### Birefringence and static permittivity of crystals of space group P4/nmm

We report here the birefringence and static permittivity of 7 crystals of space group P4/nmm, each calculated with r2SCAN in the unnamed plane-wave code.

| crystal | birefringence, extraordinary less ordinary index | static relative permittivity |
|---|---|---|
| BaIF | −0.042 | 9.19 |
| LaClO | −0.059 | 15.16 |
| YClO | −0.069 | 16.24 |
| AcClO | −0.036 | 13.25 |
| AcBrO | −0.039 | 13.13 |
| NaLiTe | −0.036 | 10.02 |
| PbClF | −0.127 | 44.94 |

Crystals with a higher static permittivity tend to have a lower birefringence. For AcClO and BaIF, the trend does not hold: the static permittivity is 13.25 for AcClO and 9.19 for BaIF, whereas the birefringence is -0.036 and -0.042, respectively, so the birefringence of AcClO is higher.